# Calculated band gap and volume per atom of crystals that contain fluorine

We list below the band gap and volume per atom of 8 crystals that contain fluorine. None of these numbers is measured: all come from PBE calculations run in the unnamed code.

```
crystal,band gap (eV),volume per atom (Å³)
MgF2 (fluorite),6.2,10.41
EuZnAsF (P4/nmm),0.7,19.51
Na3SbF6 (Fm-3m),3.3,17.16
BiF2 (I4/mmm),0.0,16.87
Na3SF (R-3c),2.4,17.96
La4LuF3 (P6/mmm),0.0,28.98
Na4HF3 (Pm-3m),5.2,13.21
TiBr2F (P6/mmm),0.0,27.31
```

Although Na3SbF6 and BiF2 are nearly equal in volume per atom, at 17.16 Å³ and 16.87 Å³, they differ clearly in band gap, at 3.3 eV and 0.0 eV. As a rule of thumb, a larger volume per atom goes with a smaller band gap in this table, with some exceptions. EuZnAsF and BiF2 go against this. Although EuZnAsF has the larger volume per atom of the two (19.51 Å³ and 16.87 Å³), its band gap of 0.7 eV is larger than the 0.0 eV of BiF2. Averaged over the 3 crystals that contain sodium, the band gap is 3.6 eV, compared with 1.4 eV for the remaining crystals.